**Table of minimum direct gap, ionisation energy and electron affinity for a set of films that contain gallium**

Using CP2K 2026.2 with PBE+D3, we computed the minimum direct gap, ionisation energy and electron affinity for a set of 10 films that contain gallium, listed in the table that follows. The crystal structures were relaxed beforehand with PBE.

| crystal | crystal structure | film | minimum direct gap (eV) | ionisation energy (eV) | electron affinity (eV) |
|---|---|---|---|---|---|
| GaInBiI(10-10) | P6_3mc | 13.2 Å | 0.371 | 4.849 | 4.54 |
| GaInSb2(11-20) | R3m | 11.4 Å | 0.471 | 4.542 | 4.07 |
| GaInBi2(11-20) | P3m1 | 9.4 Å | 0.491 | 4.353 | 3.86 |
| AlGaInN3(11-20) | P3m1 | 4.9 Å | 0.793 | 5.106 | 4.36 |
| Al2Ga2InAs5(010) | Cm | 6.2 Å | 0.807 | 5.152 | 4.74 |
| GaAs(10-10) | wurtzite | 10.6 Å | 0.845 | 4.927 | 4.08 |
| GaIn4As3P2(100) | Imm2 | 8.5 Å | 0.899 | 5.012 | 4.11 |
| LiGaAsI(11-20) | R3m | 6.2 Å | 0.904 | 5.020 | 4.12 |
| Ga2In2AsP3(11-20) | R3m | 10.2 Å | 1.088 | 5.135 | 4.14 |
| GaAl3N4(11-20) | P3m1 | 4.7 Å | 1.794 | 5.451 | 3.66 |

There is a general tendency for a higher ionisation energy to come with a larger minimum direct gap, with some exceptions. Not every crystal fits, though. LiGaAsI(11-20) has a minimum direct gap of 0.904 eV against 0.807 eV for Al2Ga2InAs5(010), but its ionisation energy, at 5.020 eV, is lower than the 5.152 eV of Al2Ga2InAs5(010). Of all the crystals, 7 contain indium. Their mean minimum direct gap is 0.703 eV, against 1.181 eV for the remaining ones. The minimum direct gap spans from 0.371 eV for GaInBiI(10-10) up to 1.794 eV for GaAl3N4(11-20).